Calculations with PBE, carried out in GPAW, provided the mean nearest-neighbour distance, ionisation energy and band gap of the 13 films with (100) faces given in the table.

```
crystal          crystal structure                    film  mean nearest-neighbour distance (Å)  ionisation energy (eV)  band gap (eV)
CdPb2As2(100)               Cmc2_1                   6.7 Å                                2.758                    4.08           0.20
Sn3TeSe2(100)                 Immm                   4.4 Å                                2.818                    4.37           0.67
AlGa4Sb5(100)                 Imm2                   8.8 Å                                2.676                    4.61           0.65
In3AsP2(100)                 I-4m2                   6.4 Å                                2.583                    5.07           0.60
In5As2P3(100)                 Imm2                   8.6 Å                                2.573                    5.09           1.05
GaAlAs2(100)                 P-4m2                  18.3 Å                                2.478                    5.09           0.95
TeSe(100)                       C2                  11.0 Å                                2.520                    5.40           0.71
Si3S2O4(100)                     –   8 Å, S at the surface                                1.740                    6.62           4.51
ZrHfO4(100)                  I-4m2                   8.0 Å                                2.004                    6.71           3.92
Zr2Ti2SeO7(100)                  –  8 Å, Se at the surface                                1.970                    6.96           2.49
Al2O3(100)                    C2/m                   5.8 Å                                1.806                    6.97           4.22
ZrO2(100)                   Pca2_1                  10.6 Å                                2.018                    7.08           3.74
HfGeO4(100)                   Cmmm                   6.6 Å                                1.905                    8.05           1.54
```

The largest band gap in the table is found for Si3S2O4(100), at 4.51 eV, and the smallest for CdPb2As2(100), at 0.20 eV. Where the mean nearest-neighbour distance is larger, the band gap is mostly smaller. An exception to this trend is Sn3TeSe2(100): its mean nearest-neighbour distance is larger than that of In3AsP2(100) (2.818 Å vs 2.583 Å), yet its band gap is larger (0.67 eV vs 0.60 eV). The mean band gap amounts to 3.40 eV for the 6 crystals that contain oxygen and to 0.69 eV for all other crystals in the table.